### Gap between filled and empty levels and change in volume per atom of manganese-doped crystals

Using the unnamed code and r2SCAN+rVV10, the gap between filled and empty levels and change in volume per atom were calculated for 16 manganese-doped crystals. The results are tabulated below.

```
crystal    crystal structure                      defect  gap between filled and empty levels (eV)  change in volume (%)
InGaZnO4                 R3m  Mn-doped, cell of 28 atoms                                      0.08                 0.835
MgZnCd2S4               P3m1  Mn-doped, cell of 32 atoms                                      1.87                 0.616
ZnS                   P6_3mc  Mn-doped, cell of 36 atoms                                      2.32                 0.605
Cu2ZnSnS4                I-4  Mn-doped, cell of 32 atoms                                      0.43                 0.578
CrCuS2                   R3m  Mn-doped, cell of 28 atoms                                      0.00                 0.543
ZnO              zinc blende  Mn-doped, cell of 54 atoms                                      0.15                 0.412
GaN              zinc blende  Mn-doped, cell of 32 atoms                                      0.00                 0.362
YGa2N3                  P3m1  Mn-doped, cell of 24 atoms                                      0.00                 0.280
Ge3N4                 P6_3/m  Mn-doped, cell of 42 atoms                                      0.37                 0.148
GaSb             zinc blende  Mn-doped, cell of 32 atoms                                      0.00                 0.138
AlFeO3                   R32  Mn-doped, cell of 40 atoms                                      0.44                -0.114
MgSe             zinc blende  Mn-doped, cell of 54 atoms                                      2.87                -0.148
BaSi2                   Pnma  Mn-doped, cell of 24 atoms                                      0.13                -0.341
WS2                 P6_3/mmc  Mn-doped, cell of 24 atoms                                      0.00                -0.649
SnS2               CdI2 type  Mn-doped, cell of 27 atoms                                      1.15                -1.779
BiFeO3                   R3c  Mn-doped, cell of 30 atoms                                      0.00                -3.001
```

The largest change in volume per atom in the table belongs to Mn-doped InGaZnO4 (0.835 %), and the smallest to Mn-doped BiFeO3 (-3.001 %). Within this table, knowing the gap between filled and empty levels of a crystal gives little indication of its change in volume per atom. Of the crystals in the table, 5 contain zinc. Their mean change in volume per atom is 0.609 %, while that of the rest is -0.415 %.